Maximum atomic spin moment and density of states near the Fermi level of point defects in crystals that contain manganese

The maximum atomic spin moment and density of states near the Fermi level of 21 point defects in crystals that contain manganese were computed at the PBEsol level with VASP. The table below collects the results.

```
crystal	crystal structure	defect	max. spin moment of an atom (μB)	DOS within 0.4 eV of the Fermi level (states/eV per atom)
Ti2MnFeO6	R3	Zr-doped, cell of 40 atoms	4.244	0.43
Mn3Te2Se	P-3m1	Mn vacancy (next to 3 Se and 3 Te), cell of 23 atoms	3.997	0.67
MnAuSn	half-Heusler	25% Zn	3.869	0.35
MnTe	NiAs type	Li-doped, cell of 36 atoms	3.820	0.44
MnPdGe	P-62m	Mo-doped, cell of 27 atoms	3.543	0.47
MnRhAs	P-62m	11.1% Cu	3.286	0.54
MnFeNi6	Fm-3m	Pd-doped, cell of 32 atoms	3.232	0.87
MnCo2Ge	Heusler	Ni-doped, cell of 32 atoms	3.078	0.45
Ba2MnFeO6	P4/mmm	8.33% F	2.990	0.32
MnCrSb2	Pnnm	12.5% V	2.950	0.64
MnCo4Ni3	P-4m2	12.5% Fe	2.950	1.15
MnGaCo2	Heusler	Si-doped, cell of 32 atoms	2.828	0.63
MnNi	P4/mmm	Cu-doped, cell of 36 atoms	2.791	0.90
MnCrAs	P4/nmm	V-doped, cell of 24 atoms	2.708	0.93
MnGa	P4/mmm	6.25% Mo, +1.5% biaxial strain in the (001) plane	2.592	0.56
MnO2	rutile	V-doped, cell of 24 atoms	2.503	0.24
LaMn2Ge2	I4/mmm	In-doped, cell of 25 atoms	2.206	0.73
MnAlGe	P4/nmm	12.5% Co	1.857	0.52
MnGa4	Im-3m	Ga-on-Mn antisite, cell of 30 atoms	1.012	0.42
Mn2AlB2	Cmmm	10% C	0.501	0.62
TaMnB4	R3m	Mn vacancy, +1% biaxial strain in the (0001) plane, cell of 23 atoms	0.123	0.40
```

The largest maximum atomic spin moment was found for Zr-doped Ti2MnFeO6, at 4.244 μB. The smallest maximum atomic spin moment belonged to the Mn vacancy in TaMnB4, at 0.123 μB. No clear relation between density of states near the Fermi level and maximum atomic spin moment was seen in this table. A similar density of states near the Fermi level did not mean a similar maximum atomic spin moment: Si-doped MnGaCo2 and Mn2AlB2 with 10% C had 0.63 states/eV per atom and 0.62 states/eV per atom, yet 2.828 μB and 0.501 μB.